The table below lists the density of states near the Fermi level and defect formation energy of 13 point defects in crystals that contain nitrogen, all calculated with PBEsol in Quantum ESPRESSO.

\begin{tabular}{lrrrr}
\hline
crystal & crystal structure & defect & DOS within 0.4 eV of the Fermi level (states/eV per atom) & defect formation energy (eV) \\
\hline
TiVCN & P4/mmm & N vacancy, cell of 31 atoms & 0.53 & 2.58 \\
Ti2NO & R-3m & B interstitial, cell of 29 atoms & 0.40 & 3.15 \\
TiMo7N8 & P3m1 & N vacancy (site 3 of 4), cell of 31 atoms & 0.43 & 2.00 \\
ZrNbCN & P4/mmm & C interstitial, cell of 33 atoms & 0.33 & 3.96 \\
Zr6CN5 & P-3m1 & Zr vacancy (site 2 of 3), cell of 35 atoms & 0.26 & 3.92 \\
TaN & NiAs type & N vacancy, cell of 35 atoms & 0.34 & 4.06 \\
Ti4CN3 & Cmmm & O interstitial, cell of 33 atoms & 0.33 & 2.09 \\
HfTi2N3 & I4/mmm & N vacancy (next to 1 Hf and 5 Ti), cell of 29 atoms & 0.41 & 3.22 \\
HfN & rock salt & N vacancy, cell of 31 atoms & 0.32 & -0.39 \\
ScTiN2 & R-3m & N vacancy, cell of 27 atoms & 0.30 & 3.54 \\
TiMo3N4 & P6\_3/mmc & N vacancy (next to 6 Mo), cell of 31 atoms & 0.44 & 2.19 \\
Hf3InN4 & Pm-3m & In vacancy, cell of 31 atoms & 0.20 & -3.36 \\
Hf2TiNbN4 & Pmmm & Nb-on-Ti antisite, cell of 32 atoms & 0.40 & 1.38 \\
\hline
\end{tabular}

Plotting the density of states near the Fermi level against the defect formation energy for these crystals would give a scatter with no clear trend. The N vacancy in TaN has the highest defect formation energy in the table, 4.06 eV, and the In vacancy in Hf3InN4 the lowest defect formation energy, −3.36 eV. Among the 4 crystals that contain hafnium, the mean defect formation energy comes to 0.21 eV, whereas the other crystals average 3.05 eV.